Calculated transverse speed of sound, formation energy, elastic constant C12 and shear modulus of crystals of four elements

For 8 crystals of four elements, the transverse speed of sound, formation energy, elastic constant C12 and shear modulus were computed with MACE-MPA-0, using MACE 0.3.16. The results are given in the table.

```
crystal             transverse speed of sound (km/s)  formation energy (eV/atom)  C12 (GPa)  shear modulus (GPa)
Hf2TiC2N (I4mm)                                 4.26                      -1.267     163.52               192.90
Hf4Ru2BN (P-3m1)                                2.06                      -0.670     103.26                53.90
Sc2PbB2O7 (R32)                                 2.21                      -2.773      49.52                17.00
InCu2Au2Sb (I4mm)                               1.34                      -0.065      60.09                19.86
SrTi2SnO6 (P4/mmm)                              4.13                      -2.823     113.73                91.85
BeCdPb2As4 (I-42m)                              1.61                       0.024      51.14                16.69
LiAgIr2O6 (R3)                                  2.45                      -0.863     138.09                53.92
HfTi2CN2 (P-3m1)                                4.63                      -1.519     138.36               177.17
```

Hf2TiC2N has the highest elastic constant C12 in the table (163.52 GPa), and Sc2PbB2O7 the lowest (49.52 GPa). Crystals with a higher shear modulus mostly have a higher elastic constant C12 as well, though this is a tendency and not a strict rule. The trend does not hold for Sc2PbB2O7 and BeCdPb2As4. The shear modulus is 17.00 GPa for Sc2PbB2O7 and 16.69 GPa for BeCdPb2As4, while the elastic constant C12 is 49.52 GPa and 51.14 GPa respectively, so the elastic constant C12 of Sc2PbB2O7 is lower. Averaged over the 3 crystals that contain titanium, the elastic constant C12 is 138.54 GPa. For the remaining crystals the mean is 80.42 GPa.

Whether all of these crystals can be made is not something these calculations show, and some of them exist only on paper.